# Results for crystals that contain selenium (linear thermal expansion coefficient at 300 K, heat capacity at 300 K and Poisson's ratio)

What follows are calculated linear thermal expansion coefficient at 300 K, heat capacity at 300 K and Poisson's ratio for 16 crystals that contain selenium. I did the calculations in UPET 0.3.1 at the PET-OMAD-S level.

\begin{tabular}{lrrr}
\hline
crystal & linear thermal expansion at 300 K (×10⁻⁶/K) & isobaric heat capacity at 300 K (J/(K·mol of atoms)) & Poisson's ratio \\
\hline
GePbTeSe (R3m) & 24 & 25.6 & 0.264 \\
K8Te3Se (Pm-3m) & 26 & 25.2 & 0.288 \\
Ba2SeS (P4/mmm) & 16 & 24.9 & 0.266 \\
Ba5Se4S (Immm) & 15 & 24.9 & 0.273 \\
Na7LiSe4 (P-43m) & 31 & 24.9 & 0.270 \\
KYSe2 (R-3m) & 17 & 24.6 & 0.242 \\
TeSe (C2) & 14 & 24.5 & 0.173 \\
Cd2TeSe (R3m) & 5 & 24.3 & 0.360 \\
In2CdSe4 (I-4) & 10 & 24.1 & 0.262 \\
CaSe (P6\_3/mmc) & 13 & 24.1 & 0.379 \\
Zn2CdTeSe2 (P3m1) & 7 & 24.1 & 0.328 \\
AlInCdSe4 (I-4) & 10 & 23.6 & 0.269 \\
Sc2SeS (P4/mmm) & 16 & 23.6 & 0.281 \\
Cd4SeS3 (Cm) & 3 & 23.4 & 0.373 \\
MgZnSe2 (R3m) & 6 & 23.4 & 0.338 \\
FeSe2 (Pnnm) & 9 & 23.0 & 0.211 \\
\hline
\end{tabular}

The spread in linear thermal expansion coefficient at 300 K is set by Na7LiSe4, at 31 ×10⁻⁶/K, and Cd4SeS3, at 3 ×10⁻⁶/K. I see a general trend: a higher heat capacity at 300 K usually comes with a larger linear thermal expansion coefficient at 300 K.

I'd point out Cd2TeSe and AlInCdSe4 as a counterexample. Cd2TeSe has a heat capacity at 300 K of 24.3 J/(K·mol of atoms) and AlInCdSe4 one of 23.6 J/(K·mol of atoms), while their linear thermal expansion coefficients at 300 K are 5 ×10⁻⁶/K and 10 ×10⁻⁶/K, so the linear thermal expansion coefficient at 300 K of Cd2TeSe is smaller. TeSe is another exception: its heat capacity at 300 K is higher than that of Sc2SeS (24.5 J/(K·mol of atoms) against 23.6 J/(K·mol of atoms)), yet its linear thermal expansion coefficient at 300 K is smaller (14 ×10⁻⁶/K against 16 ×10⁻⁶/K). Among the 5 crystals that contain cadmium, the mean linear thermal expansion coefficient at 300 K is 7 ×10⁻⁶/K, compared with 17 ×10⁻⁶/K for the remaining ones.